Debye temperature, longitudinal speed of sound and mean nearest-neighbour distance of crystals of space group R3

This table covers 17 crystals of space group R3. It gives their Debye temperature, longitudinal speed of sound and mean nearest-neighbour distance, calculated with MACE-MPA-0. The program was MACE.

| crystal | elastic Debye temperature (K) | longitudinal speed of sound (km/s) | mean nearest-neighbour distance (Å) |
|---|---|---|---|
| ScAl2GaO6 | 727 | 8.597 | 1.91 |
| SrAl2SnO6 | 576 | 6.994 | 1.97 |
| LuAl2GaO6 | 576 | 6.944 | 1.93 |
| GaFe3O6 | 524 | 6.731 | 1.99 |
| ScGaIn6O12 | 447 | 6.071 | 2.10 |
| Ru4Si3Sn | 441 | 5.720 | 2.45 |
| NiSbO3 | 441 | 6.027 | 2.06 |
| LaScFeBiO6 | 391 | 5.169 | 2.12 |
| ScTi2BiO6 | 386 | 5.896 | 2.06 |
| Ru4Si3Pb | 371 | 5.085 | 2.46 |
| Na2NbBiO6 | 339 | 4.591 | 2.10 |
| VCr2AlSe6 | 315 | 4.370 | 2.53 |
| AlRuBi2O6 | 311 | 4.286 | 2.04 |
| FeRuBi2O6 | 307 | 4.280 | 2.11 |
| AlIn3S6 | 292 | 5.047 | 2.49 |
| ScAl2GaSe6 | 272 | 4.516 | 2.56 |
| LaRuBi2O6 | 196 | 3.727 | 2.17 |

As a rule, the mean nearest-neighbour distance is smaller where the Debye temperature is higher. The rule is not strict. An exception: Ru4Si3Sn has a higher Debye temperature than AlRuBi2O6 (441 K against 311 K). Its mean nearest-neighbour distance is larger all the same (2.45 Å against 2.04 Å). The mean nearest-neighbour distance ranges from 1.91 Å for ScAl2GaO6 to 2.56 Å for ScAl2GaSe6.